### Computed density and minimum optical phonon frequency across crystals that contain selenium

The table lists the density and minimum optical phonon frequency of 9 crystals that contain selenium, calculated with PET-OMat-S+D3(BJ) in UPET.

<table>
<tr><th>crystal</th><th>structure</th><th>density (g/cm³)</th><th>min. optical phonon at Γ (cm⁻¹)</th></tr>
<tr><td>Hf2TeSeS2</td><td>Pm</td><td>7.15</td><td>60</td></tr>
<tr><td>Sb2TeSe2</td><td>R3m</td><td>6.25</td><td>50</td></tr>
<tr><td>BiPTe2Se</td><td>R3m</td><td>7.00</td><td>48</td></tr>
<tr><td>Sb6Te8Se</td><td>Cm</td><td>6.51</td><td>40</td></tr>
<tr><td>In2Se3</td><td>Cmc2_1</td><td>5.72</td><td>31</td></tr>
<tr><td>ScInSe3</td><td>P3m1</td><td>5.04</td><td>28</td></tr>
<tr><td>Zr3SnSe7S</td><td>P3m1</td><td>5.53</td><td>20</td></tr>
<tr><td>ZnHg2Se3</td><td>I-4m2</td><td>7.19</td><td>19</td></tr>
<tr><td>WMoSe2S2</td><td>P3m1</td><td>7.46</td><td>16</td></tr>
</table>

No consistent relation between the minimum optical phonon frequency and the density is apparent here. The density ranges from 5.04 g/cm³ for ScInSe3 to 7.46 g/cm³ for WMoSe2S2. The results do not indicate which of these crystals can actually be made. Some of them have so far only been proposed on paper.